## Calculated densities of states at the Fermi level of crystals of two elements

This table lists the densities of states at the Fermi level of 8 crystals of two elements, which I calculated with WC in Quantum ESPRESSO. Before these calculations, the crystal structures were relaxed with PBE. The mean atomic mass is not a result of the calculations. It follows directly from each formula.

```
crystal          mean atomic mass (u)  DOS at the Fermi level (states/eV per atom)
NbMn (Cmmm)                        74                                          1.2
MnW (Cmmm)                        119                                          0.8
MnS (NiAs type)                    43                                          0.0
WPb2 (P6_422)                     199                                          0.8
InN (rock salt)                    64                                          0.0
GaN (WC type)                      42                                          0.3
Fe4C (Pm-3m)                       47                                          1.2
FeO (P4_2/mmc)                     36                                          0.9
```

The mean atomic mass and the density of states at the Fermi level do not follow each other in any clear way here.